Net spin moment per atom and surface energy of films with (110) faces

Here we collect 10 films with (110) faces. For each, the net spin moment per atom and surface energy were calculated with PBEsol, using VASP 6.6.1.

```
crystal        crystal structure    film  net moment per atom (μB)  surface energy (J/m²)
Fe4Ni(110)                  I4/m   8.8 Å                     2.320                    3.0
Co(110)                      fcc   9.8 Å                     1.665                    2.9
Fe2Ni(110)                I4/mmm   6.9 Å                     1.998                    2.8
Ni(110)                      fcc  13.5 Å                     0.631                    2.7
FeCo2Pt3(110)             P4/mmm   7.5 Å                     1.316                    2.5
MnAl(110)                 P4/mmm   7.7 Å                     1.207                    2.2
MnAlCdCu(110)               P4mm   4.0 Å                     0.821                    1.4
AlCoCu(110)         half-Heusler   3.9 Å                     0.222                    1.4
TiAg2Au(110)              P4/mmm   7.1 Å                     0.300                    1.2
MgVO3(110)                  Cmcm  18.6 Å                     0.200                    1.2
```

Averaged over the 3 crystals that contain nickel, the surface energy is 2.8 J/m², compared with 1.8 J/m² for the remaining crystals. There is a general tendency for the surface energy to be higher in crystals whose net spin moment per atom is larger. Compare MnAl(110) with Ni(110). Although the net spin moment per atom of MnAl(110) (1.207 μB) is larger than that of Ni(110) (0.631 μB), the surface energy of MnAl(110) (2.2 J/m²) is lower than that of Ni(110) (2.7 J/m²).